The band gap and volume per atom of 8 crystals of four elements are listed in the table below. All values were calculated at the revPBE+U level with VASP 6.6.1.

```
crystal,band gap (eV),volume per atom (Å³)
Ti2InNi2P (R3m),0.00,15.544
MgZnCd2O4 (P3m1),0.36,14.685
Ti2AlNi2P (R3m),0.00,14.493
Ti2GaNi2P (R3m),0.15,14.368
Sr2TiSnO6 (P4/mmm),2.49,13.464
MgMoPb2O6 (C2/m),1.73,13.312
MgMoPb2O6 (I4/m),1.81,13.278
MgMoPb2O6 (Fm-3m),2.02,13.269
```

On the whole, crystals with a larger band gap are found to have a smaller volume per atom. Contrary to this tendency, Sr2TiSnO6 has a larger band gap than MgMoPb2O6 (I4/m) (2.49 eV against 1.81 eV), while its volume per atom is larger (13.464 Å³ against 13.278 Å³). When the crystals are grouped, the 3 that contain lead show a mean volume per atom of 13.286 Å³, while the remainder show 14.511 Å³.